### Table of band gap and mean nearest-neighbour distance for sheets that contain aluminium

This table holds 9 sheets that contain aluminium. Each row gives the band gap and mean nearest-neighbour distance, calculated with r2SCAN in GPAW.

```
crystal         band gap (eV)  mean nearest-neighbour distance (Å)
AlInTeSe                  1.8                               2.5687
Al3In3Te2Se4              2.0                               2.5347
Al3GaIn2Te3Se3            2.3                               2.5261
Al6Te3Se2S                1.9                               2.5115
AlGa3In2Se4S2             2.3                               2.4293
Al3GaIn2Se4S2             2.3                               2.4215
Al2InSe2S                 2.2                               2.4176
AlCl3                     6.3                               2.3280
AlBCO                     1.7                               1.7073
```

We find no clear link between the band gap and the mean nearest-neighbour distance in these crystals.